### Table of formation energy, mean nearest-neighbour distance and density for crystals of space group Amm2

The table lists 9 crystals of space group Amm2 together with their formation energy, mean nearest-neighbour distance and density, as calculated with TM in VASP. The mean atomic mass needs no calculation, since the formula fixes it.

| crystal | mean atomic mass (u) | formation energy (eV/atom) | mean nearest-neighbour distance (Å) | density (g/cm³) |
|---|---|---|---|---|
| TiVB2 | 30 | −0.92 | 2.04 | 5.2 |
| VCrB2 | 31 | −0.75 | 1.98 | 6.0 |
| ZrV3CN3 | 37 | −1.07 | 2.04 | 6.4 |
| Ta5Nb3N8 | 81 | −1.21 | 2.20 | 12.7 |
| TiTaSi4 | 57 | −0.59 | 2.50 | 6.7 |
| ZrNb3CN3 | 53 | −1.19 | 2.18 | 7.9 |
| MgV2ZnO6 | 29 | −2.29 | 1.83 | 3.4 |
| VMoB2 | 42 | −0.78 | 2.04 | 7.3 |
| VWB2 | 64 | −0.74 | 2.05 | 11.0 |

The mean nearest-neighbour distance ranges from 1.83 Å for MgV2ZnO6 up to 2.50 Å for TiTaSi4. As a rough rule here, the higher the mean atomic mass, the larger the mean nearest-neighbour distance.

Compare VCrB2 with TiVB2. The mean atomic mass is higher for VCrB2 (31 u against 30 u), but the mean nearest-neighbour distance of VCrB2 is smaller (1.98 Å against 2.04 Å). For VCrB2 1.98 Å, VMoB2 2.04 Å, VWB2 2.05 Å, with one element swapped for the next one down the group, the mean nearest-neighbour distance increases step by step. Whether all of these crystals can be made is not something these calculations tell us, and some are known only on paper.